For 7 crystals of space group I4/mcm that contain silver, lattice parameter a, formation energy and density were calculated with PBEsol, using VASP. Unlike the other columns, mean atomic mass needs no calculation beyond the formula.

<table>
<tr><th>crystal</th><th>mean atomic mass (u)</th><th>a (Å)</th><th>formation energy (eV/atom)</th><th>density (g/cm³)</th></tr>
<tr><td>Co2Ag</td><td>75.2</td><td>5.70</td><td>0.7932</td><td>9.057</td></tr>
<tr><td>In2Ag</td><td>112.5</td><td>6.79</td><td>-0.0575</td><td>8.580</td></tr>
<tr><td>InAgI2</td><td>119.1</td><td>8.20</td><td>-0.4561</td><td>6.323</td></tr>
<tr><td>TlAgI2</td><td>141.5</td><td>8.21</td><td>-0.5500</td><td>7.372</td></tr>
<tr><td>AgAuF4</td><td>63.5</td><td>5.69</td><td>-1.0741</td><td>7.290</td></tr>
<tr><td>RbAgF3</td><td>50.1</td><td>6.13</td><td>-1.8786</td><td>5.104</td></tr>
<tr><td>CsAgF3</td><td>59.6</td><td>6.28</td><td>-1.8929</td><td>5.768</td></tr>
</table>

Crystals with a higher mean atomic mass mostly have a larger lattice parameter a as well. Co2Ag does not fit this trend. Its mean atomic mass is higher than that of CsAgF3 (75.2 u against 59.6 u), yet its lattice parameter a is smaller (5.70 Å against 6.28 Å). The tendency also fails for AgAuF4 and RbAgF3. With 63.5 u against 50.1 u, AgAuF4 has the higher mean atomic mass, while its lattice parameter a is smaller: 5.69 Å against 6.13 Å.